Mean nearest-neighbour distance, maximum atomic spin moment and density of crystals that contain manganese

Listed below are 8 crystals that contain manganese. Their mean nearest-neighbour distance, maximum atomic spin moment and density were calculated in GPAW with RPBE.

| crystal | mean nearest-neighbour distance (Å) | max. spin moment of an atom (μB) | density (g/cm³) |
|---|---|---|---|
| MnZn (CsCl type) | 2.6553 | 3.41 | 6.9 |
| LaMn2Si2 (I4/mmm) | 2.5644 | 2.02 | 5.8 |
| MnAu (CsCl type) | 2.8088 | 3.89 | 12.3 |
| Mn2TeO (P3m1) | 2.2163 | 4.28 | 5.2 |
| MnNiGe (P6_3/mmc) | 2.4765 | 3.00 | 7.9 |
| MnHg (CsCl type) | 2.9058 | 3.81 | 11.2 |
| MnAl (CsCl type) | 2.6258 | 2.62 | 4.9 |
| MnHgS2 (P-4m2) | 2.5065 | 4.24 | 5.2 |

Of all entries, Mn2TeO has the largest maximum atomic spin moment and LaMn2Si2 the smallest maximum atomic spin moment, with 4.28 μB and 2.02 μB. In this table, mean nearest-neighbour distance does not follow maximum atomic spin moment in any clear way.